The following table presents calculated values of the density and mean nearest-neighbour distance for 6 crystals that contain indium. The calculations were performed in the unnamed plane-wave code with r2SCAN+SOC. It should be kept in mind that the mean atomic mass follows from the formula and is therefore not an outcome of the calculations.

```
crystal            density (g/cm³)  mean nearest-neighbour distance (Å)  mean atomic mass (u)
In2Ni3Au (P6/mmm)             10.1                                2.588                   100
La3InO (Pm-3m)                 6.9                                2.753                   110
InNi6Sn (P-6m2)                9.7                                2.528                    73
InHg (R-3m)                   10.4                                3.019                   158
In2S3 (Imm2)                   4.0                                2.442                    65
InCu6Sn (P-6m2)                9.2                                2.603                    77
```

As a general tendency, rather than a rule, the crystals with a larger mean nearest-neighbour distance are also those with a higher mean atomic mass. Compared with In2Ni3Au, InCu6Sn has the larger mean nearest-neighbour distance (2.603 Å against 2.588 Å) and nevertheless the lower mean atomic mass (77 u against 100 u), contrary to the tendency. Of the crystals in the table, InHg has the largest mean nearest-neighbour distance (3.019 Å) and In2S3 the smallest (2.442 Å).